Logged here are 14 crystals of two elements with their refractive indices at 589 nm with excitons, computed at the HSE06+BSE level using VASP. Before these calculations, all structures were relaxed with HSE06. The column of mean atomic mass comes from the chemical formula, not from the calculations.

```
crystal            mean atomic mass (u)  refractive index at 589 nm, with excitons
BaBr2 (fluorite)                  99.05                                      1.984
ScN (zinc blende)                 29.48                                      2.642
Ta2O5 (Cmmm)                      63.13                                      2.328
SnO2 (P6_322)                     50.24                                      1.829
CO2 (I-42d)                       14.67                                      1.764
PbF2 (fluorite)                   81.73                                      2.019
GeC (P6_3mc)                      42.32                                      2.921
HfO2 (P2_1/c)                     70.16                                      2.221
Ge3N4 (P6_3/m)                    39.13                                      2.206
Nb2O5 (C2/m)                      37.97                                      2.248
SiN (Pnnm)                        21.05                                      2.379
AlN (zinc blende)                 20.49                                      2.209
GeS2 (I-42d)                      45.58                                      2.561
Ta2O5 (C2/m)                      63.13                                      2.070
```

For refractive index at 589 nm with excitons, the extremes are GeC at 2.921 and CO2 at 1.764, the former being the highest and the latter the lowest in the set. No obvious pattern links the mean atomic mass of these crystals to their refractive index at 589 nm with excitons.